**Crystals of three elements, with calculated minimum direct gaps**

VASP was used to calculate the minimum direct gaps of 10 crystals of three elements with r2SCAN+rVV10, and the results were entered in the table. Before these calculations, all structures had been relaxed using PBE+D3(BJ). The mean atomic mass was not a calculated result. It followed directly from the chemical formula.

```
crystal           mean atomic mass (u)  minimum direct gap (eV)
Sb2TeSe2 (R3m)                  105.81                    0.324
MgSn2O3 (P2_1/m)                 51.62                    1.628
ScB7N8 (Cm)                      14.54                    1.410
WMo3Se8 (Imm2)                   91.95                    1.283
ZrHfS4 (P2_1/m)                  66.33                    1.182
W2TeS3 (Imm2)                    98.58                    0.818
Hg2IO (C2/c)                    136.02                    1.204
ZnSnTe2 (R3m)                   109.82                    0.542
Mo2SeS3 (P2_1/m)                 61.18                    1.421
GeAsSe (Pnna)                    75.51                    1.596
```

The minimum direct gap ranged from 0.324 eV for Sb2TeSe2 to 1.628 eV for MgSn2O3. A larger minimum direct gap mostly went together with a lower mean atomic mass. The tendency did not hold for WMo3Se8 and ZrHfS4. With a larger minimum direct gap (1.283 eV against 1.182 eV), WMo3Se8 nevertheless had the higher mean atomic mass of the two (91.95 u against 66.33 u). Another exception was found for Hg2IO and Sb2TeSe2. Although Hg2IO had the larger minimum direct gap, at 1.204 eV compared with 0.324 eV for Sb2TeSe2, its mean atomic mass (136.02 u) was higher than that of Sb2TeSe2 (105.81 u). With a minimum direct gap of 1.182 eV, ZrHfS4 was close to Hg2IO (1.204 eV), but its mean atomic mass of 66.33 u differed clearly from the 136.02 u of Hg2IO.